# Calculated maximum gap near the Fermi level and distance to the site's neighbours for point defects in crystals that contain bismuth

The table lists 7 point defects in crystals that contain bismuth together with their maximum gap near the Fermi level and distance to the site's neighbours. All values were calculated with PBEsol in the unnamed code.

| crystal | crystal structure | defect | max. gap near the Fermi level (eV) | mean distance to neighbours (Å) |
|---|---|---|---|---|
| NbBiO4 | Pnna | Pb-doped, cell of 48 atoms | 2.697 | 2.292 |
| Ti4Bi2O11 | C2/m | Zr-doped, cell of 34 atoms | 2.201 | 2.073 |
| In2Ag3BiO6 | C2/m | Ti-doped, cell of 36 atoms | 1.786 | 2.004 |
| Bi2O3 | P31c | 12.5% Cd | 1.587 | 2.284 |
| InAg2BiS4 | Pmn2_1 | Hg-doped, cell of 32 atoms | 1.123 | 2.551 |
| SiBiTe3 | – | 16.7% Sn, sheet | 0.820 | 3.081 |
| BiSbTeSe2 | – | Cl-doped, sheet, cell of 35 atoms | 0.750 | 3.181 |

Cl-doped BiSbTeSe2 has the largest distance to the site's neighbours in the table, 3.181 Å. At the other end, Ti-doped In2Ag3BiO6 has the smallest distance to the site's neighbours, 2.004 Å. On the whole, a larger distance to the site's neighbours goes with a smaller maximum gap near the Fermi level in this table. A few crystals may not follow this. Not every pair fits. Compare Pb-doped NbBiO4 (distance to the site's neighbours 2.292 Å, maximum gap near the Fermi level 2.697 eV) with Ti-doped In2Ag3BiO6 (distance to the site's neighbours 2.004 Å, maximum gap near the Fermi level 1.786 eV). The distance to the site's neighbours is larger for Pb-doped NbBiO4, and yet the maximum gap near the Fermi level is larger. Of the crystals in the table, 4 contain oxygen. These have a mean distance to the site's neighbours of 2.163 Å. The other crystals have a mean of 2.938 Å.